Using PBEsol within CP2K, we calculated the ionisation energy and mean nearest-neighbour distance of 16 films that contain oxygen. The results are collected in the table.

| crystal | crystal structure | film | ionisation energy (eV) | mean nearest-neighbour distance (Å) |
|---|---|---|---|---|
| ZrTiO4(001) | P2_1 | 10.2 Å | 3.986 | 1.93 |
| MgO2(11-20) | R-3m | 4.8 Å | 4.289 | 1.67 |
| Sr2InPO6(110) | Fm-3m | 10.9 Å | 5.414 | 1.95 |
| Ta2O5(010) | Cmmm | 6.5 Å | 5.575 | 1.91 |
| CdO(11-20) | wurtzite | 7.3 Å | 6.011 | 2.14 |
| TiO2(001) | I4_1/amd | 9.6 Å | 6.244 | 1.93 |
| LaTaO4(010) | P2/c | 11.3 Å | 6.793 | 1.98 |
| Al2O3(0001) | R-3c | 10.8 Å | 6.814 | 1.82 |
| LaNbO4(001) | I4_1/a | 8.8 Å | 6.871 | 1.96 |
| Ga2O3(0001) | R-3c | 9.0 Å | 7.103 | 1.89 |
| LaVO4(110) | I4_1/amd | 7.9 Å | 7.105 | 1.84 |
| HfSnO4(100) | Cmmm | 10.2 Å | 7.261 | 2.03 |
| HfO2(001) | P2_1/c | 7.8 Å | 7.316 | 1.97 |
| SnO2(001) | – | 8 Å, O at the surface | 7.322 | 2.04 |
| YAsO4(110) | I4_1/amd | 10.0 Å | 7.662 | 1.81 |
| GeO2(0001) | P3_221 | 5.7 Å | 8.052 | 1.71 |

The present results reveal no clear association between mean nearest-neighbour distance and ionisation energy.